This page collects calculated Poisson's ratio and elastic constant C33 for 13 crystals of space group I4/mmm. The calculations used EAM in LAMMPS 22 Jul 2025.

```
crystal,Poisson's ratio,C33 (GPa)
CoNi2Pd,0.342,203
CoPd8,0.373,244
Fe2CoPd,0.365,189
Fe2CoNi2,0.334,174
AlAg8,0.364,122
Fe2NiPt,0.380,214
Co2Cu,0.324,196
Fe2CoNi,0.354,168
Al3Ag,0.374,122
Ni2Au,0.399,155
Cu3Au5,0.404,259
Fe2CoPt,0.387,200
Ni2Pd,0.340,181
```

Of all entries, Cu3Au5 has the highest Poisson's ratio, 0.404. Co2Cu has the lowest one, 0.324. We see no clear pattern between Poisson's ratio and elastic constant C33 in this set. The 7 crystals that contain cobalt have a mean Poisson's ratio of 0.354. The others average 0.377.